For 15 point defects in crystals that contain mercury, the table gives the distance to the site's neighbours and change in volume per atom. These are calculated values, obtained with PET-OMAD-S in UPET.

```
crystal        crystal structure                                                                defect  mean distance to neighbours (Å)  change in volume (%)
Hg4TeS3                    P-4m2                                                              6.25% Bi                           2.7069                 1.946
Cu10Hg2Sb4S13              I-42m                                            Ca-doped, cell of 29 atoms                           2.7361                 1.720
Cu2HgGeS4                 Pmn2_1                                            In-doped, cell of 32 atoms                           2.4547                 1.693
Zn3HgSe2S2                    Cm                                                              16.7% Al                           2.3504                 1.540
Ba2CuHgS4                 P4/mmm                                            Ga-doped, cell of 32 atoms                           2.0718                 1.295
InHgPt                  P4_2/mmc                                                              12.5% Au                           2.8257                 0.863
HgPt2Se3                   P-3m1                                            Ga-doped, cell of 36 atoms                           2.5301                 0.650
LiHg3                   P6_3/mmc  Mg-doped, +1.2% biaxial strain in the (0001) plane, cell of 24 atoms                           3.0813                 0.518
SrHg                   CsCl type                                            In-doped, cell of 32 atoms                           3.4304                 0.449
HgZnTe2                    I-42d                                            Bi-doped, cell of 32 atoms                           2.7208                 0.333
CaHgSO                    P6_3mc  In-doped, +1.6% biaxial strain in the (0001) plane, cell of 32 atoms                           2.1853                 0.064
HgTe                      P3_121                                            Bi-doped, cell of 24 atoms                           2.9145                -0.127
HgSO4                     Pmn2_1                                                              12.5% In                           2.1687                -0.856
Al2HgS4                   spinel                                                              6.25% Co                           2.2801                -0.988
Hg2TeSe                      R3m                                            Cu-doped, cell of 28 atoms                           2.4833                -2.776
```

There is no clear trend linking the distance to the site's neighbours to the change in volume per atom in this set. Among these crystals, 3 contain copper. Their mean change in volume per atom is 1.569 %, while the rest have a mean change in volume per atom of 0.135 %.

Of all entries, Hg4TeS3 with 6.25% Bi has the largest change in volume per atom (1.946 %) and Cu-doped Hg2TeSe has the smallest change in volume per atom (-2.776 %). The distance to the site's neighbours barely separates In-doped Cu2HgGeS4 from Cu-doped Hg2TeSe, 2.4547 Å against 2.4833 Å, while the change in volume per atom does: 1.693 % for In-doped Cu2HgGeS4 and -2.776 % for Cu-doped Hg2TeSe.